### Table of mean nearest-neighbour distance and surface energy for films with (010) faces

We look at 10 films with (010) faces in this table. The mean nearest-neighbour distance and surface energy were calculated with PET-OMAD-S, using UPET 0.3.1.

| crystal | crystal structure | film | mean nearest-neighbour distance (Å) | surface energy (J/m²) |
|---|---|---|---|---|
| AlGa2As3(010) | Cmc2_1 | 10.4 Å | 2.42 | 0.6 |
| TaWMo(010) | Fmm2 | 4.6 Å | 2.59 | 2.9 |
| ScVSiGe(010) | Pmc2_1 | 10.1 Å | 2.51 | 1.9 |
| Al2GaIn2P5(010) | Cm | 4.0 Å | 2.34 | 0.7 |
| LaSi(010) | Pnma | 4.0 Å | 2.66 | 0.9 |
| Al3InAs4(010) | Cm | 6.1 Å | 2.46 | 0.7 |
| YSc2AlN4(010) | Cm | 6.3 Å | 1.97 | 2.3 |
| Cd3SeS2(010) | Imm2 | 12.6 Å | 2.50 | 0.4 |
| Ga2InAs3(010) | Cmc2_1 | 7.1 Å | 2.45 | 0.5 |
| TaNbP2(010) | Imm2 | 6.7 Å | 2.45 | 2.9 |

The mean nearest-neighbour distance spans a range from 1.97 Å for YSc2AlN4(010) to 2.66 Å for LaSi(010). The mean nearest-neighbour distance and the surface energy do not follow each other in any clear way in this set. ScVSiGe(010) and Cd3SeS2(010) have nearly the same mean nearest-neighbour distance, 2.51 Å and 2.50 Å. Their surface energy differs clearly: 1.9 J/m² against 0.4 J/m².